For each of 8 crystals of space group Cm that contain selenium, the file records the mean nearest-neighbour distance and band gap as calculated with LDA using CP2K 2026.2.

| crystal | mean nearest-neighbour distance (Å) | band gap (eV) |
|---|---|---|
| GeSnSb2Te3Se2 | 2.798 | 0.0 |
| Hg2SeS | 2.555 | 0.0 |
| GeSn2Te3Se | 2.815 | 0.0 |
| In2Sb2Te5Se | 2.880 | 0.0 |
| BiSb3Te3SeS2 | 2.882 | 0.3 |
| Sb4TeSe5 | 2.835 | 0.4 |
| Mg4TeSe3 | 2.588 | 1.8 |
| CaMg3Se4 | 2.585 | 2.3 |

The mean band gap is 0.2 eV for the 4 crystals that contain antimony and 1.0 eV for those that do not. The band gap of a crystal here gives little indication of its mean nearest-neighbour distance.